## A comparison of longitudinal speed of sound, transverse speed of sound and density of states near the Fermi level across crystals of four elements

The longitudinal speed of sound, transverse speed of sound and density of states near the Fermi level of 14 crystals of four elements are given in the table below. None of these values is measured: each was calculated with r2SCAN in the unnamed plane-wave code.

| crystal | longitudinal speed of sound (km/s) | transverse speed of sound (km/s) | DOS within 0.2 eV of the Fermi level (states/eV per atom) |
|---|---|---|---|
| Li5ZrAs2N (P4/mmm) | 6.1 | 3.674 | 0.1 |
| SrNiWAs2 (I-4m2) | 3.8 | 1.765 | 0.7 |
| CuIrWMo (Pmm2) | 5.3 | 2.676 | 0.6 |
| Li5HfAs2N (P4/mmm) | 5.4 | 3.304 | 0.1 |
| HfTi2C2N (I4mm) | 8.1 | 5.030 | 0.2 |
| MnInNiRh (Pmmm) | 5.0 | 2.534 | 0.3 |
| TaAlNiIr (P4mm) | 5.3 | 2.872 | 0.5 |
| CuAgRhIr (P3m1) | 4.7 | 2.347 | 0.9 |
| Al3CoNiRu (P4mm) | 7.2 | 4.220 | 0.4 |
| CuPtIrRu (P4mm) | 5.2 | 2.904 | 0.7 |
| TiNb2CN2 (P-6m2) | 8.4 | 4.745 | 0.7 |
| Ti6AlSnC2 (Fm-3m) | 7.2 | 3.856 | 0.7 |
| MnCoIrGe (F-43m) | 5.2 | 2.561 | 0.2 |
| BaLaTi2O6 (Fm-3m) | 7.3 | 4.143 | 0.3 |

HfTi2C2N comes out with the highest transverse speed of sound in the table, 5.030 km/s, whilst SrNiWAs2 has the lowest transverse speed of sound, 1.765 km/s. The data suggest that the transverse speed of sound tends to increase with the longitudinal speed of sound, even if not every crystal follows this. One exception concerns CuIrWMo and CuPtIrRu. The longitudinal speed of sound is higher for CuIrWMo (5.3 km/s) than for CuPtIrRu (5.2 km/s), while the transverse speed of sound of CuIrWMo, at 2.676 km/s, is lower than that of CuPtIrRu, at 2.904 km/s. The 4 crystals that contain titanium have a mean transverse speed of sound of 4.444 km/s, whereas the others have a mean of 2.886 km/s.